For 14 crystals with the fcc structure we calculated the lattice parameter a and Poisson's ratio with PET-MAD-S 1.6 in UPET, and the table collects the results.

```
crystal   a (Å)  Poisson's ratio
Ca       5.5666           0.2462
Sc       4.6650           0.3078
Zr       4.5549           0.3943
Mg       4.5084           0.3175
Hf       4.4798           0.3380
Li       4.3777           0.2462
Al       3.9941           0.3335
Pd       3.9053           0.3960
Re       3.8918           0.2330
Ir       3.8525           0.2278
Rh       3.8031           0.2436
Ru       3.7882           0.2501
Cu       3.5791           0.3492
Fe       3.3988           0.2471
```

Of all the crystals here, Pd has the highest Poisson's ratio, at 0.3960, and Ir has the lowest, at 0.2278. Knowing the lattice parameter a of a crystal here doesn't let you guess its Poisson's ratio. There is no clear pattern between them. Take Pd and Ir, with lattice parameter a values of 3.9053 Å and 3.8525 Å. Those are nearly the same, but the Poisson's ratio comes out as 0.3960 for Pd and 0.2278 for Ir.